For 11 sulfur-doped crystals, substitution energy and change in volume per atom as calculated with SevenNet-0+D3(BJ) using SevenNet 0.13.0.

| crystal | crystal structure | defect | substitution energy (eV) | change in volume (%) |
|---|---|---|---|---|
| Al4GaSb5 | Imm2 | S-doped, cell of 30 atoms | -1.3 | -2.99 |
| In3AgP2Te2 | P-4m2 | S-doped, cell of 32 atoms | -0.8 | 0.30 |
| HfSe2 | CdI2 type | S-doped, cell of 27 atoms | -0.5 | -0.53 |
| Bi2TeSe | P3m1 | S-doped, cell of 36 atoms | -0.3 | -1.41 |
| BiTe | P-3m1 | S-doped, cell of 36 atoms | -0.3 | -1.10 |
| GaIn3TeSe3 | P3m1 | S-doped, cell of 32 atoms | -0.2 | -0.88 |
| MnBi2Te2Se2 | Cm | S-doped, cell of 28 atoms | 0.0 | -0.37 |
| Sb4Te5Se | R3m | S-doped, cell of 40 atoms | 0.1 | -0.32 |
| As2Te3 | R-3m | S-doped, cell of 35 atoms | 0.4 | -0.29 |
| PbO2 | Pbcn | S-doped, cell of 24 atoms | 2.0 | 4.99 |
| Si3Ge3N8 | R-3m | S-doped, cell of 28 atoms | 2.5 | 5.01 |

Substitution energy and change in volume per atom tend to rise together in this table. For S-doped GaIn3TeSe3 the substitution energy is higher than for S-doped In3AgP2Te2 (-0.2 eV, -0.8 eV), but the change in volume per atom is smaller (-0.88 %, 0.30 %). The energies given are for neutral defects, where atoms are exchanged with the pure elements.